I calculated the Fermi velocity, formation energy and lattice parameter a of 14 crystals of space group F-43m that contain gold with LDA in VASP, and the results are in the table below.

\begin{tabular}{lrrr}
\hline
crystal & mean Fermi velocity (×10⁵ m/s) & formation energy (eV/atom) & a (Å) \\
\hline
InAgAuPd & 11.715 & -0.25 & 6.421 \\
CuAgAuSn & 11.196 & 0.04 & 6.427 \\
LiZnAuSn & 10.731 & -0.28 & 6.438 \\
LiCdAuSn & 10.438 & -0.31 & 6.632 \\
LiGaAuPt & 10.253 & -0.49 & 6.156 \\
InAuPdSn & 7.404 & -0.05 & 6.720 \\
NiAu2Sn & 6.857 & 0.00 & 6.366 \\
Ni2AuSn & 6.323 & 0.00 & 6.102 \\
InNi2Au & 5.805 & 0.00 & 6.082 \\
AlNi2Au & 5.619 & -0.30 & 5.847 \\
InAuPdSb & 5.239 & 0.09 & 6.758 \\
InCoCuAu & 4.517 & 0.05 & 6.083 \\
LiScAuSn & 4.042 & -0.60 & 6.555 \\
Ni2AuBi & 3.941 & 0.33 & 6.311 \\
\hline
\end{tabular}

Of all the crystals here, InAuPdSb has the largest lattice parameter a (6.758 Å), while AlNi2Au has the smallest (5.847 Å). The lattice parameter a does not follow the Fermi velocity in any obvious pattern here. For the 3 crystals that contain palladium, the average lattice parameter a is 6.633 Å. For all the others it is 6.273 Å.